We calculated the band gaps of 11 crystals that contain gallium with HSE06 in VASP. The results are collected in the table. Structural relaxation was done separately, with r2SCAN, before these calculations. The mean atomic mass is not a calculated result but follows directly from the formula.

```
crystal,structure,band gap (eV),mean atomic mass (u)
Al3GaSb2As2,P3m1,0.7,68.00
GaBSb2,P-4m2,0.4,81.01
Ga4Bi3Sb,P-43m,0.0,128.45
GaN,NiAs type,2.6,41.87
GaIn5As6,P3m1,0.3,91.11
Al3Ga2Sb5,R3m,1.3,82.92
Sc3Al2GaN6,Pmm2,2.1,28.55
AlGa5Sb4As2,Cm,0.8,84.37
GaN,R-3m,1.8,41.87
Al3GaSb4,R3m,1.3,79.71
Al2GaAs3,P3m1,2.0,58.08
```

The band gap ranges from 0.0 eV for Ga4Bi3Sb to 2.6 eV for GaN (NiAs type). Crystals with a higher mean atomic mass mostly have a smaller band gap. Al3Ga2Sb5 does not follow this tendency: its mean atomic mass is higher than that of Al3GaSb2As2 (82.92 u compared with 68.00 u), yet its band gap is larger (1.3 eV compared with 0.7 eV). Of the crystals in the table, 3 contain nitrogen. Their mean band gap is 2.2 eV, while the others average 0.8 eV.

Calculations of this kind cannot tell whether each of these crystals can be prepared, and some of them exist only on paper.